The table below lists the lattice parameter a, maximum zone-centre phonon frequency without LO shift and density of 8 crystals of space group R-3m that contain sulfur, all calculated with LDA in VASP 6.6.1.

```
crystal  a (Å)  max. phonon at Γ, no LO shift (cm⁻¹)  density (g/cm³)
Pb2SeS    4.21                                196.51            8.280
Sn2SeS    4.11                                185.01            5.932
PbSnS2    4.08                                231.94            6.727
SrCaS2    4.06                                261.19            3.359
Hg2SeS    3.90                                198.66           10.080
NaYS2     3.90                                277.83            3.435
Mg2SeS    3.72                                351.62            3.631
Zn2SeS    3.59                                243.69            6.047
```

Mg2SeS has the highest maximum zone-centre phonon frequency without LO shift in the table, at 351.62 cm⁻¹, and Sn2SeS has the lowest maximum zone-centre phonon frequency without LO shift, at 185.01 cm⁻¹. Most crystals with a larger lattice parameter a show a lower maximum zone-centre phonon frequency without LO shift, but this holds as a tendency rather than a rule. Compare NaYS2 with Zn2SeS. Although NaYS2 has a larger lattice parameter a (3.90 Å versus 3.59 Å), its maximum zone-centre phonon frequency without LO shift is higher (277.83 cm⁻¹ versus 243.69 cm⁻¹). With LDA, calculated volumes usually come out a little smaller than measured, so the densities are a little too high.